The table below lists the calculated maximum gap near the Fermi level and substitution energy of 7 cadmium-doped crystals, obtained with PBE+D3(BJ) in GPAW.

```
crystal   crystal structure                      defect  max. gap near the Fermi level (eV)  substitution energy (eV)
BiSBr                  Pnma  Cd-doped, cell of 24 atoms                                1.61                      1.39
Ga3InS4                P3m1  Cd-doped, cell of 32 atoms                                0.96                      1.15
Al8Se5S3                 Pm  Cd-doped, cell of 32 atoms                                0.88                      1.54
Ga2SeS                 P3m1  Cd-doped, cell of 32 atoms                                0.72                      1.08
Ga3Te2Se               C2/m  Cd-doped, cell of 36 atoms                                0.68                      0.70
GaInSeS                 R3m  Cd-doped, cell of 28 atoms                                0.43                      0.97
Ga3InSe4               P3m1  Cd-doped, cell of 48 atoms                                0.34                      0.84
```

The substitution energy spans from 0.70 eV for Cd-doped Ga3Te2Se up to 1.54 eV for Cd-doped Al8Se5S3. Broadly, crystals with a larger maximum gap near the Fermi level also tend to have a higher substitution energy. Not every crystal follows this pattern. Compare Cd-doped BiSBr and Cd-doped Al8Se5S3, whose maximum gap near the Fermi level values are 1.61 eV and 0.88 eV, respectively. Although the maximum gap near the Fermi level of Cd-doped BiSBr is larger, its substitution energy (1.39 eV) is lower than that of Cd-doped Al8Se5S3 (1.54 eV).

Here the defects carry no charge, and their energies assume that atoms are exchanged with the pure elements.